The maximum gap near the Fermi level and maximum atomic spin moment of point defects in crystals that contain nitrogen, as calculated

For 14 point defects in crystals that contain nitrogen, the maximum gap near the Fermi level and maximum atomic spin moment were calculated with LAK, using VASP, and are collected in the following table. The crystal structures had been relaxed with r2SCAN before these calculations were made.

| crystal | crystal structure | defect | max. gap near the Fermi level (eV) | max. spin moment of an atom (μB) |
|---|---|---|---|---|
| MgSiN2 | Pna2_1 | Mg vacancy, cell of 31 atoms | 4.19 | 0.500 |
| AlBN2 | P3m1 | B vacancy, cell of 35 atoms | 3.69 | 0.539 |
| CaCN2 | R-3m | Ga-doped, cell of 32 atoms | 3.28 | 0.243 |
| Si3Ge3N8 | P3 | N vacancy (site 6 of 8), cell of 27 atoms | 2.78 | 0.119 |
| Si2N2O | Cmc2_1 | Rh-doped, cell of 30 atoms | 2.53 | 0.534 |
| Hf2CN4 | P-3m1 | Bi-doped, cell of 28 atoms | 2.31 | 0.133 |
| ScInN2 | C2/m | Sc vacancy (site 2 of 2), cell of 23 atoms | 1.81 | 0.304 |
| AlN | zinc blende | Si-doped, cell of 32 atoms | 1.53 | 0.222 |
| Si2SnN4 | Cc | Sn vacancy, cell of 27 atoms | 1.06 | 0.625 |
| SrMg2N2 | P4mm | C-doped, cell of 40 atoms | 1.02 | 0.323 |
| Li3N | P6/mmm | C-doped, cell of 32 atoms | 0.97 | 0.389 |
| Ti5SiN8 | I-4 | Ti vacancy (site 1 of 2), cell of 27 atoms | 0.95 | 0.496 |
| Al4PN3 | Pm | Si-doped, cell of 32 atoms | 0.74 | 0.216 |
| Hf2SN2 | P-3m1 | V-doped, cell of 30 atoms | 0.45 | 1.061 |

The largest maximum atomic spin moment in the table is found for V-doped Hf2SN2 (1.061 μB), and the smallest for the N vacancy in Si3Ge3N8 (0.119 μB). No clear tendency is found when the maximum gap near the Fermi level is compared with the maximum atomic spin moment in this set. A clear difference in maximum gap near the Fermi level (4.19 eV against 0.95 eV) is found between the Mg vacancy in MgSiN2 and the Ti vacancy in Ti5SiN8, even though their maximum atomic spin moments (0.500 μB and 0.496 μB) are close.